For 13 crystals of space group C2, we calculate the volume per atom, density and formation energy with PBE, running the calculations in CP2K 2026.2, and collect the results in the table below. PBE usually gives volumes slightly larger than measured ones, and so densities that are slightly too low.

| crystal | volume per atom (Å³) | density (g/cm³) | formation energy (eV/atom) |
|---|---|---|---|
| MgZn5O6 | 12.5 | 5.0 | −1.59 |
| MgZn4CdO6 | 13.2 | 5.2 | −1.50 |
| Si4GeSnO12 | 13.9 | 3.3 | −2.23 |
| Si3SeO8 | 14.9 | 2.7 | −2.07 |
| TiTaSi3Ge | 15.0 | 7.1 | −0.42 |
| Nb2ZnCdO7 | 15.0 | 4.8 | −2.12 |
| NbNiSi2Ge2 | 15.2 | 6.4 | 0.02 |
| ZrTi3Si4Ge4 | 16.0 | 5.5 | −0.45 |
| TaNbAg2O6 | 16.6 | 5.9 | −1.95 |
| HfSiO4 | 23.1 | 3.2 | −3.07 |
| Cd6Te3Se2S | 26.6 | 6.5 | −0.37 |
| ZnCdHg4Te6 | 33.0 | 7.3 | −0.19 |
| Zr2TeS3 | 34.3 | 3.3 | −1.13 |

Where the density is higher, the formation energy tends to be higher too. With a density of 5.9 g/cm³, TaNbAg2O6 outranks Zr2TeS3 at 3.3 g/cm³. Its formation energy, however, comes out lower: −1.95 eV/atom for TaNbAg2O6 against −1.13 eV/atom for Zr2TeS3. The mean formation energy reaches −2.08 eV/atom in the 7 crystals that contain oxygen and −0.42 eV/atom in the remaining crystals. The highest formation energy belongs to NbNiSi2Ge2 (0.02 eV/atom) and the lowest to HfSiO4 (−3.07 eV/atom).